Calculations with HSE06 in the unnamed plane-wave code give the distance to the site's neighbours and change in volume per atom of 13 point defects in crystals that contain phosphorus, collected in the table below.

```
crystal,crystal structure,defect,mean distance to neighbours (Å),change in volume (%)
Sc7P3,P6_3mc,"W-doped, cell of 40 atoms",2.629,-1.744
RhP2,P2_1/c,"Ni-doped, cell of 36 atoms",2.301,-0.457
SrPdP,P6_3/mmc,"S-doped, cell of 24 atoms",2.432,-0.324
Ba3Zn2Au2P4,P-3m1,"Al-doped, cell of 44 atoms",2.480,0.071
Ti2SbP,P6_3/mmc,12.5% Cd,2.907,0.225
Mg2InPN4,Pmn2_1,"Hg-doped, cell of 64 atoms",2.318,0.568
Ca3As2P,P-62m,"La-doped, cell of 36 atoms",3.005,0.695
In3AgP2Te2,P-4m2,"S-doped, cell of 32 atoms",2.663,1.053
MoP2,Cmc2_1,8.33% Ag,2.589,1.633
Zn2PN3,Cmc2_1,8.33% Sb,1.941,1.853
B7P2N5,R3m,25% Te,2.628,6.655
AuPO4,C2/c,6.25% Se,2.184,8.058
Ga3B4P7,I-4m2,25% Sn,2.528,12.981
```

As for change in volume per atom and distance to the site's neighbours, the table gives no sign that one tracks the other. Ga3B4P7 with 25% Sn tops the list for change in volume per atom with 12.981 %, while W-doped Sc7P3 comes last with −1.744 %.